Below are 16 crystals of space group P4/mmm. Their minimum direct gap and effective hole mass come from r2SCAN calculations run in GPAW. Mean atomic masses are given for comparison. They follow from the formula and are not an output of the calculations.

```
crystal      minimum direct gap (eV)  mean atomic mass (u)  hole mass (mₑ)
Pb4TeSe2S                      0.338                143.30           0.135
SrMgTe2                        1.044                 91.78           0.299
Tl2SnPbF6                      0.925                 84.87           0.277
Ba4Hf5PbO15                    4.075                 75.56           1.749
RbTlH2                         1.554                 72.97           0.436
Sr2SeS                         2.802                 71.57           0.511
Cs2SnPbF6                      2.195                 70.57           0.303
LaLu2YO6                       1.473                 67.38           0.893
TiPbSO2                        0.356                 63.83           0.146
Ba3TiSn2O9                     2.413                 56.08           1.810
BaTiSO2                        1.167                 49.85           0.606
Sr2ScTaO6                      1.890                 49.71           1.477
Sr2TaAlO6                      2.052                 47.92           1.295
BaHfAl2O6                      2.931                 46.58           2.102
BaTiAl2O6                      1.026                 33.52           1.825
CaTiAl2O6                      1.032                 23.79           0.656
```

- Sorting by effective hole mass roughly sorts by mean atomic mass as well, but in the opposite direction.
- This does not hold for Ba4Hf5PbO15 against TiPbSO2. With 1.749 mₑ its effective hole mass is larger than the 0.146 mₑ of TiPbSO2, but its mean atomic mass is higher: 75.56 u compared with 63.83 u.
- No crystal here has an effective hole mass above that of BaHfAl2O6, which is 2.102 mₑ, and none has one below that of Pb4TeSe2S, which is 0.135 mₑ.